Crystals of space group P6_3mc: calculated elastic constant C12 and lattice parameter a

For 14 crystals of space group P6_3mc, the elastic constant C12 and lattice parameter a were calculated with SevenNet-l3i5+D3(BJ) using SevenNet and are given below.

| crystal | C12 (GPa) | a (Å) |
|---|---|---|
| HgS | 50 | 4.190 |
| MgS | 51 | 3.987 |
| MgHgSe2 | 41 | 4.291 |
| ZnS | 62 | 3.803 |
| SiC | 156 | 3.072 |
| TiSiC2 | 115 | 3.182 |
| GaInS2 | 38 | 3.752 |
| CdS | 53 | 4.148 |
| HgCdSe2 | 44 | 4.351 |
| In2TeSe | 24 | 4.174 |
| Ga2InAs3 | 40 | 4.118 |
| Ga2InSb3 | 28 | 4.411 |
| Ga2InP3 | 44 | 3.945 |
| HfSiC2 | 123 | 3.306 |

Crystals with a higher elastic constant C12 mostly have a smaller lattice parameter a. HgS does not follow this tendency: its elastic constant C12 is higher than that of GaInS2 (50 GPa compared with 38 GPa), yet its lattice parameter a is larger (4.190 Å compared with 3.752 Å).

CdS is also an exception: its elastic constant C12 is higher than that of Ga2InP3 (53 GPa against 44 GPa), yet its lattice parameter a is larger (4.148 Å against 3.945 Å). In this set, In2TeSe has the lowest elastic constant C12, 24 GPa, and SiC the highest, 156 GPa. The 3 crystals that contain carbon have a mean elastic constant C12 of 131 GPa. For the others, the mean is 43 GPa.